Calculated band gap, electronic permittivity and static permittivity for 9 crystals that contain selenium follow. Method: r2SCAN, program: unnamed code.

\begin{tabular}{lrrr}
\hline
crystal & band gap (eV) & electronic relative permittivity & static relative permittivity \\
\hline
MgZnSe2 (R3m) & 2.2 & 5.24 & 8 \\
Zn6SeS5 (P31m) & 2.6 & 5.54 & 9 \\
Zn2SeS (Cm) & 2.3 & 5.85 & 9 \\
Zn6Se5S (P31m) & 2.0 & 6.15 & 9 \\
ZnSe (wurtzite) & 1.9 & 6.31 & 9 \\
ZnBeTeSe (Pmm2) & 1.9 & 6.72 & 9 \\
SiSe2 (P3\_221) & 2.0 & 6.70 & 9 \\
AlAgSe2 (P6\_3/mmc) & 1.3 & 7.04 & 10 \\
La2Se3 (P-3m1) & 2.2 & 7.01 & 19 \\
\hline
\end{tabular}

Band gap and electronic permittivity tend to move in opposite directions: where band gap is larger, electronic permittivity is usually lower. The tendency does not hold for La2Se3 and ZnSe. Despite a larger band gap (2.2 eV against 1.9 eV), La2Se3 has a higher electronic permittivity, 7.01 against 6.31. At the top of the band gap range is Zn6SeS5 with 2.6 eV. At the bottom is AlAgSe2 with 1.3 eV.